### Fermi velocity and density of states near the Fermi level for a set of crystals that contain nickel

For 11 crystals that contain nickel, the Fermi velocity and density of states near the Fermi level were calculated with r2SCAN in VASP, and the results are collected in the table. Before these calculations, the structures were relaxed with a different method, PBEsol.

| crystal | structure | mean Fermi velocity (×10⁵ m/s) | DOS within 0.2 eV of the Fermi level (states/eV per atom) |
|---|---|---|---|
| TmNiSb | half-Heusler | 0.5 | 2.8 |
| NiRh2 | Immm | 2.9 | 1.6 |
| CoNiPd | P3m1 | 3.5 | 1.0 |
| Co3Ni | Cu3Au type | 3.7 | 0.8 |
| Ni2BrN | P-4m2 | 2.4 | 0.7 |
| MnNiPdPt | Pmmm | 4.7 | 0.6 |
| Mn2ZnNi | P4/mmm | 4.8 | 0.5 |
| LiNiO2 | R-3m | 1.8 | 0.5 |
| TiNi2Sb | Heusler | 4.6 | 0.5 |
| HfNiSi2 | P4/mmm | 5.4 | 0.4 |
| Be3Ni | I4/mmm | 7.2 | 0.2 |

- Crystals with a higher density of states near the Fermi level tend to have a lower Fermi velocity.
- The trend does not hold everywhere. Compared with LiNiO2, Co3Ni has a higher density of states near the Fermi level (0.8 states/eV per atom against 0.5 states/eV per atom), but its Fermi velocity is higher (3.7 ×10⁵ m/s against 1.8 ×10⁵ m/s).
- The same holds for CoNiPd and Ni2BrN: although CoNiPd has a higher density of states near the Fermi level, 1.0 states/eV per atom compared with 0.7 states/eV per atom, its Fermi velocity (3.5 ×10⁵ m/s) is higher than that of Ni2BrN (2.4 ×10⁵ m/s).
- Among these crystals, the density of states near the Fermi level is highest for TmNiSb and lowest for Be3Ni, at 2.8 states/eV per atom and 0.2 states/eV per atom respectively.